On the formation energy and lattice parameter a of crystals of space group P-6m2 that contain nitrogen

For 11 crystals of space group P-6m2 that contain nitrogen, the formation energy and lattice parameter a were computed with CP2K 2026.2 using LDA. The values are collected in the table below. The mean atomic mass is not a calculated result. It follows directly from the chemical formula.

| crystal | formation energy (eV/atom) | a (Å) | mean atomic mass (u) |
|---|---|---|---|
| B3PN2 | -0.2469 | 2.77 | 15 |
| MnBN2 | -0.2823 | 2.79 | 23 |
| B3AsN2 | 0.2498 | 2.85 | 23 |
| InB3N4 | 0.6047 | 2.94 | 25 |
| AlB2PN2 | -0.3326 | 2.96 | 18 |
| B3SbN2 | 1.2692 | 3.07 | 30 |
| AlPN2 | -0.2567 | 3.12 | 21 |
| Zr4AlInN2 | -1.3903 | 3.22 | 67 |
| CdSiN2 | 0.7608 | 3.35 | 42 |
| In2BrN | -0.1869 | 3.57 | 81 |
| Ga2PN | 0.3376 | 3.64 | 46 |

Within this set, Ga2PN shows the largest lattice parameter a and B3PN2 the smallest. A higher mean atomic mass generally goes along with a larger lattice parameter a in this table. A comparison of InB3N4 with AlPN2 runs the other way. With 25 u against 21 u, the mean atomic mass of InB3N4 is higher, while its lattice parameter a, 2.94 Å against 3.12 Å, is smaller.